**Calculated minimum direct gap and mean nearest-neighbour distance of crystals that contain cadmium**

Calculations with vdW-DF-C09 in SIESTA 5.4.2 give the minimum direct gap and mean nearest-neighbour distance of the 11 crystals that contain cadmium listed below. The column of mean atomic masses is derived from the formulas rather than computed.

| crystal | structure | minimum direct gap (eV) | mean nearest-neighbour distance (Å) | mean atomic mass (u) |
|---|---|---|---|---|
| CsCdCl3 | cubic perovskite | 2.13 | 2.826 | 70.33 |
| Cd3TeSe2 | I-4m2 | 0.48 | 2.683 | 103.80 |
| CdS | Cmcm | 0.85 | 2.648 | 72.23 |
| MgCdS2 | R3m | 1.97 | 2.475 | 50.21 |
| CdF2 | fluorite | 3.44 | 2.344 | 50.14 |
| CdP2 | Pna2_1 | 1.79 | 2.302 | 58.12 |
| CdSn5O6 | P4mm | 0.90 | 2.240 | 66.83 |
| In2CdO4 | spinel | 0.95 | 2.203 | 58.01 |
| Mg6ZnCdO8 | P2/m | 2.70 | 2.124 | 28.23 |
| Zn2CdO3 | Cm | 0.29 | 2.004 | 48.53 |
| CdN2 | Pna2_1 | 1.11 | 1.694 | 46.81 |

As a rule, though not without exceptions, a larger mean nearest-neighbour distance goes with a higher mean atomic mass in this table. MgCdS2 and CdSn5O6 go against the tendency. With 2.475 Å against 2.240 Å, the mean nearest-neighbour distance of MgCdS2 is larger, while its mean atomic mass, 50.21 u, is lower than that of CdSn5O6, 66.83 u. Another exception: CdF2 has a larger mean nearest-neighbour distance than In2CdO4 (2.344 Å against 2.203 Å), yet its mean atomic mass is lower, 50.14 u compared with 58.01 u. Cd3TeSe2 and CdS have nearly the same mean nearest-neighbour distance, 2.683 Å and 2.648 Å, but clearly different mean atomic masses: 103.80 u and 72.23 u. CsCdCl3 has the largest mean nearest-neighbour distance in the table, 2.826 Å, and CdN2 has the smallest, at 1.694 Å.